For 7 crystals of two elements, the table gives density and volume per atom. The values come from WC calculations that I run in SIESTA 5.4.2. Unlike the other columns, the mean atomic mass follows directly from the formula.

| crystal | structure | density (g/cm³) | mean atomic mass (u) | volume per atom (Å³) |
|---|---|---|---|---|
| VO2 | P4_2/mnm | 4.778 | 27.6 | 9.61 |
| Li2O | Pn-3m | 1.369 | 10.0 | 12.08 |
| GeO2 | P3_121 | 4.346 | 34.9 | 13.32 |
| Ta2O5 | Pbam | 6.175 | 63.1 | 16.98 |
| MoSn | P6_3mc | 7.953 | 107.3 | 22.41 |
| GeS2 | P3_121 | 3.330 | 45.6 | 22.73 |
| WSb2 | Pnnm | 10.299 | 142.5 | 22.97 |

The volume per atom ranges from 9.61 Å³ for VO2 up to 22.97 Å³ for WSb2. On the whole, the mean atomic mass rises with the volume per atom: where the volume per atom is larger, the mean atomic mass tends to be higher too. Against this tendency, Li2O has a larger volume per atom than VO2 (12.08 Å³ against 9.61 Å³) and yet a lower mean atomic mass (10.0 u against 27.6 u).